Calculations with LDA in SIESTA were carried out for 13 crystals that contain sodium. The table gives the resulting effective hole mass and effective electron mass. The geometries were taken from an earlier relaxation carried out with PBE. The column for mean atomic mass is computed from the formula of each crystal and is independent of the method used.

| crystal | structure | hole mass (mₑ) | electron mass (mₑ) | mean atomic mass (u) |
|---|---|---|---|---|
| NaGaSe2 | I4/mcm | 0.600 | 0.3 | 62.7 |
| Na2TaAsO6 | R-3 | 2.112 | 0.5 | 39.8 |
| NaLiTaNbO6 | R3 | 2.843 | 1.3 | 40.0 |
| Na2TaNbS6 | R3 | 0.846 | 0.5 | 51.2 |
| Na2Li2B2O5 | P1 | 3.485 | 0.6 | 14.7 |
| NaLiTa2O6 | R3 | 2.622 | 0.9 | 48.8 |
| NaS | P-62m | 1.019 | 0.4 | 27.5 |
| NaLiNb2O6 | R3 | 2.774 | 1.4 | 31.2 |
| NaLiSe | half-Heusler | 0.664 | 0.2 | 36.3 |
| NaLi7O4 | R-3m | 3.106 | 0.5 | 11.3 |
| NaLiCu2Te2 | P-3m1 | 0.221 | 0.1 | 68.7 |
| NaLiTaNbS6 | R3 | 1.027 | 0.5 | 49.6 |
| NaLi7B4O10 | P1 | 2.801 | 0.7 | 12.5 |

Of the crystals in the table, NaLiNb2O6 has the largest effective electron mass at 1.4 mₑ, and NaLiCu2Te2 the smallest at 0.1 mₑ. There is a general tendency for the effective electron mass to be larger in crystals with a larger effective hole mass. One departure from the trend concerns Na2Li2B2O5 and NaLiNb2O6. With an effective hole mass of 3.485 mₑ, Na2Li2B2O5 lies above NaLiNb2O6 at 2.774 mₑ, but its effective electron mass, 0.6 mₑ, is smaller than that of NaLiNb2O6, 1.4 mₑ. Dividing the table into the 7 crystals that contain oxygen and the remainder gives mean effective electron masses of 0.8 mₑ and 0.3 mₑ, respectively.